**Calculated density of states near the Fermi level and net spin moment per atom for crystals that contain sulfur**

Density of states near the Fermi level and net spin moment per atom were calculated for 8 crystals that contain sulfur with vdW-DF2 in SIESTA and are collected below. Before the runs, all structures had been relaxed with PBE+D3(BJ). Mean atomic mass is not a calculated result. It follows from the formula.

| crystal | DOS within 0.2 eV of the Fermi level (states/eV per atom) | net moment per atom (μB) | mean atomic mass (u) |
|---|---|---|---|
| VPtS4 (C2/m) | 0.4 | 0.19 | 62.38 |
| ZrVSe2S2 (Pm) | 0.5 | 0.18 | 60.70 |
| TaVSe2S2 (P3m1) | 0.6 | 0.16 | 75.66 |
| VSnSe2S2 (C2/m) | 0.6 | 0.15 | 65.29 |
| VMoSeS3 (P3m1) | 0.2 | 0.14 | 53.67 |
| VReTeS3 (P3m1) | 0.7 | 0.12 | 76.82 |
| ReWTeS3 (P3m1) | 0.4 | 0.00 | 98.97 |
| TaReSe2S2 (P3m1) | 0.8 | 0.00 | 98.20 |

- Where the mean atomic mass is higher, the net spin moment per atom is mostly smaller.
- VPtS4 and VMoSeS3 go against the trend. Mean atomic mass: 62.38 u and 53.67 u. Net spin moment per atom: 0.19 μB and 0.14 μB, so the net spin moment per atom of VPtS4 is larger.
- The 3 crystals that contain rhenium average 0.04 μB in net spin moment per atom. The others average 0.16 μB.